**Crystals of space group P-4m2: minimum direct gaps**

For 7 crystals of space group P-4m2, the minimum direct gaps were calculated with r2SCAN. The calculations were run in the unnamed code, and the results are collected in the table. All structures had been relaxed beforehand, with PBE. The mean atomic mass column is obtained from the formula alone, not from the calculations.

```
crystal,mean atomic mass (u),minimum direct gap (eV)
ZrHf3O8,62.9,4.9
TaAlO4,45.3,3.4
YTaO4,55.6,3.2
LaTaO4,64.0,3.1
Hf3SnO8,65.2,3.0
Hf3TiO8,59.3,2.7
Al2Ga3InN6,38.5,1.7
```

When the mean atomic mass and the minimum direct gap are compared across the table, no consistent relation is found. The minimum direct gap of ZrHf3O8, 4.9 eV, is the largest value in the table. At the other end, 1.7 eV is obtained for Al2Ga3InN6.